# Calculated magnetocrystalline anisotropy per volume and bulk modulus of crystals that contain iron

In the table, calculated values of the magnetocrystalline anisotropy per volume and bulk modulus are given for 9 crystals that contain iron. The calculations were performed with the unnamed plane-wave code at the PBEsol level.

| crystal | magnetic anisotropy per volume, positive for an easy axis (MJ/m³) | bulk modulus (GPa) |
|---|---|---|
| FeCu3Se2S2 (P-42m) | -0.11 | 39.0 |
| ZnFe2Co4Si (P4/mmm) | -0.03 | 226.8 |
| FeCu3S4 (P-43m) | 0.00 | 45.1 |
| ZnFeCo2 (Heusler) | 0.00 | 206.3 |
| FeCu3Se4 (P-43m) | 0.00 | 36.0 |
| Fe6Ge2B (P-62m) | 0.16 | 199.2 |
| Fe6SiGeB (P-6) | 0.18 | 211.6 |
| ZnFe2Co4Si (P4/nmm) | 0.24 | 222.9 |
| FeCu3Se2S2 (Cmm2) | 0.82 | 39.9 |

Among the crystals listed, the magnetocrystalline anisotropy per volume is highest for FeCu3Se2S2 (Cmm2), at 0.82 MJ/m³, and lowest for FeCu3Se2S2 (P-42m), at -0.11 MJ/m³. No systematic dependence of the magnetocrystalline anisotropy per volume on the bulk modulus can be discerned from these data.